**Comparing crystals of space group Pmmn by volume per atom and density**

Using PBEsol in VASP 6.6.1, we calculated the volume per atom and density of 8 crystals of space group Pmmn, and the results are collected in the table below. Unlike the other columns, the mean atomic mass was not calculated but simply read off the chemical formula.

```
crystal   volume per atom (Å³)  density (g/cm³)  mean atomic mass (u)
HgTe4S                   29.83            6.894                123.84
Ta2S5                    26.66            4.646                 74.60
HfNb3Si4                 15.89            7.442                 71.19
Cu3Pb                    15.30           10.792                 99.46
TiV                      14.71            5.578                 49.40
HfNbN2                   10.86           11.450                 74.85
NbVN2                     9.39            7.596                 42.97
RuC2                      9.23            7.504                 41.70
```

On the whole, crystals with a higher mean atomic mass also have a larger volume per atom, though the rule is not strict. The comparison of Cu3Pb with Ta2S5 goes against the trend. With 99.46 u to 74.60 u, Cu3Pb has the higher mean atomic mass, but with 15.30 Å³ to 26.66 Å³, its volume per atom is the smaller of the two. A similar mean atomic mass need not mean a similar volume per atom. Ta2S5 and HfNbN2 are all but level on mean atomic mass, at 74.60 u and 74.85 u, but their volume per atom comes to 26.66 Å³ and 10.86 Å³ respectively.